For 14 crystals of space group P2/m we calculated the net spin moment per atom and volume per atom with PBE+D3(BJ), using GPAW, and collected the results in the table below.

| crystal | net moment per atom (μB) | volume per atom (Å³) |
|---|---|---|
| FeCoO4 | 0.500 | 10.358 |
| TiVS4 | 0.080 | 16.883 |
| VPtS4 | 0.181 | 17.372 |
| Ti3VS8 | 0.074 | 17.446 |
| Pt3ReSe2S6 | 0.136 | 18.130 |
| VPtSe2S2 | 0.199 | 18.826 |
| VPt3Se8 | 0.126 | 20.005 |
| VPtSe4 | 0.207 | 20.009 |
| Zr3VS8 | 0.084 | 20.348 |
| VInSe4 | 0.073 | 22.002 |
| VSnSe4 | 0.139 | 22.345 |
| VSbSe4 | 0.099 | 22.450 |
| VPtTe4 | 0.271 | 24.560 |
| TaVTe4 | 0.229 | 24.666 |

The net spin moment per atom ranges from 0.073 μB for VInSe4 to 0.500 μB for FeCoO4. Within this set, there is no clear link between net spin moment per atom and volume per atom.